**Band gap, electron affinity and ionisation energy of films with (11-20) faces**

I calculated the band gap, electron affinity and ionisation energy of 14 films with (11-20) faces with PBE0@PBE, using GPAW, and the values are collected in the table below. Before these calculations I had relaxed the crystal structures with PBEsol.

| crystal | crystal structure | film | band gap (eV) | electron affinity (eV) | ionisation energy (eV) |
|---|---|---|---|---|---|
| Al2O3(11-20) | R-3 | 7.2 Å | 6.1 | 2.88 | 9.0 |
| AlAs(11-20) | wurtzite | 12.0 Å | 2.9 | 3.30 | 6.2 |
| AlInAs2(11-20) | R3m | 6.2 Å | 1.6 | 4.28 | 5.9 |
| LiAlO2(11-20) | R-3m | 5.6 Å | 5.9 | 1.74 | 7.6 |
| Zn2SeS(11-20) | R3m | 7.8 Å | 4.0 | 3.01 | 7.0 |
| Al2InAsP2(11-20) | P3m1 | 4.0 Å | 3.4 | 3.08 | 6.5 |
| MgCdTe2(11-20) | P3m1 | 4.6 Å | 4.1 | 2.60 | 6.7 |
| Ca2BrCl3(11-20) | P-6m2 | 4.7 Å | 6.7 | 1.35 | 8.1 |
| AlInS3(11-20) | R3c | 6.3 Å | 2.9 | 4.22 | 7.2 |
| CdS(11-20) | wurtzite | 6.2 Å | 3.7 | 3.41 | 7.1 |
| GaInS3(11-20) | R3c | 6.4 Å | 2.8 | 4.45 | 7.2 |
| InBSbP(11-20) | P3m1 | 7.8 Å | 2.0 | 3.37 | 5.3 |
| AlGa2N3(11-20) | P3m1 | 9.5 Å | 3.8 | 3.14 | 7.0 |
| BaCaF4(11-20) | R-3m | 10.3 Å | 8.1 | 0.43 | 8.5 |

Where the ionisation energy is higher, the band gap is mostly larger as well. One case that goes against this is AlInS3(11-20) and MgCdTe2(11-20): AlInS3(11-20) has the higher ionisation energy of the two (7.2 eV against 6.7 eV), yet its band gap of 2.9 eV is smaller than the 4.1 eV of MgCdTe2(11-20). Among the 3 crystals that contain arsenic, the mean ionisation energy is 6.2 eV, compared with 7.3 eV for the remaining ones.